# Table of density, electron–phonon coupling constant and product of resistivity and mean free path for crystals that contain gold

r2SCAN calculations in the unnamed code give the density, electron–phonon coupling constant and product of resistivity and mean free path of the 15 crystals that contain gold listed here.

| crystal | density (g/cm³) | electron–phonon coupling λ | resistivity × mean free path (×10⁻¹⁶ Ω m²) |
|---|---|---|---|
| AuPt2 (I4/mmm) | 20.317 | 0.43 | 6.7 |
| AuPt3 (I4/mmm) | 20.554 | 0.56 | 6.8 |
| AuPd3 (I4/mmm) | 13.785 | 0.30 | 8.0 |
| Cu3Au (Cu3Au type) | 12.368 | 0.16 | 9.1 |
| InAuPdSn (P3m1) | 10.509 | 0.73 | 9.5 |
| AuPd (P4/mmm) | 15.585 | 0.13 | 9.7 |
| Al2Au (antifluorite) | 7.674 | 0.35 | 10.2 |
| In2Ni2Au (P3m1) | 10.723 | 0.30 | 10.3 |
| InAu3 (Pmm2) | 15.656 | 0.60 | 10.8 |
| In2Au (antifluorite) | 10.009 | 0.41 | 11.1 |
| In4CuAu (P4/mmm) | 8.970 | 0.35 | 11.2 |
| AuPdSn2 (P-3m1) | 10.539 | 0.48 | 11.5 |
| NaAu2 (cubic Laves) | 11.445 | 0.31 | 15.3 |
| BaIn2AuGe (I4mm) | 8.141 | 0.37 | 22.3 |
| InAuPd2 (P4/mmm) | 13.102 | 0.14 | 24.4 |

The electron–phonon coupling constant is largest for InAuPdSn and smallest for AuPd, at 0.73 and 0.13. Across this table, product of resistivity and mean free path and electron–phonon coupling constant are not clearly related.